The maximum gap near the Fermi level and maximum atomic spin moment reported here for 15 point defects in crystals that contain chlorine are calculated values. They were obtained with VASP, using PBE.

```
crystal	crystal structure	defect	max. gap near the Fermi level (eV)	max. spin moment of an atom (μB)
CsKTeCl6	F-43m	Cs vacancy, cell of 35 atoms	2.65	0.03
BaSrCl2F2	Imma	S-doped, cell of 24 atoms	4.03	0.50
K2NaCl3	P-3m1	Pb-doped, cell of 24 atoms	3.49	0.29
K2PdCl6	Fm-3m	16.7% S	0.21	0.50
Sr2NCl	R-3m	In-doped, cell of 28 atoms	0.74	0.21
CdSnCl6	–	Sn vacancy, sheet, cell of 31 atoms	1.08	0.26
BaCl2	fluorite	Cu interstitial, cell of 25 atoms	1.70	0.26
Rb2TeCl6	Fm-3m	Cl vacancy, cell of 35 atoms	1.03	0.35
Li3BrCl2	P3m1	Se-doped, cell of 48 atoms	3.72	0.47
Na6BrCl5	Cmmm	Pb-doped, cell of 24 atoms	3.53	0.32
CsRb3ICl3	Pm-3m	Se-doped, cell of 32 atoms	3.62	0.49
Rb2CaSnCl6	R3	Cl vacancy (site 1 of 2), cell of 29 atoms	2.30	0.33
CsMgCl3	P6_3/mmc	Cs interstitial, cell of 31 atoms	4.03	0.13
Na3ICl2	P-3m1	S-doped, +2.4% biaxial strain in the (0001) plane, cell of 24 atoms	2.89	0.44
Na4Li2MnCl8	I4/mmm	Na vacancy, cell of 29 atoms	1.61	4.08
```

With 4.08 μB, the Na vacancy in Na4Li2MnCl8 has the largest maximum atomic spin moment of all crystals in the table, whereas the maximum atomic spin moment of the Cs vacancy in CsKTeCl6 is smallest, at 0.03 μB. A systematic dependence of the maximum gap near the Fermi level on the maximum atomic spin moment cannot be identified from these data. When the crystals are divided according to whether they contain sodium, the mean maximum atomic spin moment is 1.28 μB for the 4 that do and 0.32 μB for those that do not.